I used tblite with GFN1-xTB to calculate the maximum shift of a host atom and density of states near the Fermi level of the 8 point defects in crystals that contain tungsten in this table.

```
crystal	crystal structure	defect	max. shift of a host atom (Å)	DOS within 0.4 eV of the Fermi level (states/eV per atom)
ZrWS4	P-6m2	W interstitial, cell of 25 atoms	2.72	0.45
NbW3S8	Pmm2	W vacancy (site 2 of 3), cell of 23 atoms	0.25	0.40
ReW2MoS8	Pmm2	Mo interstitial, cell of 25 atoms	1.42	0.37
TaW3SeS7	P3m1	S vacancy (site 2 of 7), cell of 35 atoms	0.12	0.26
TaWMo2Se8	Pmm2	W-on-Mo antisite (site 2 of 2), cell of 24 atoms	0.04	0.30
NbWMo2S8	Pmm2	Nb-on-Mo antisite (site 1 of 2), cell of 24 atoms	0.08	0.48
NbW2MoS8	Pmm2	S vacancy (next to 1 Mo and 2 W), cell of 23 atoms	0.12	0.35
NbWSe2S2	–	Se-on-S antisite (next to 1 Nb and 2 W), sheet, cell of 36 atoms	0.04	0.57
```

I split the table: the 4 crystals that contain niobium average 0.12 Å in maximum shift of a host atom, the remaining ones 1.07 Å. The maximum shift of a host atom and the density of states near the Fermi level do not appear to be related in any clear way here.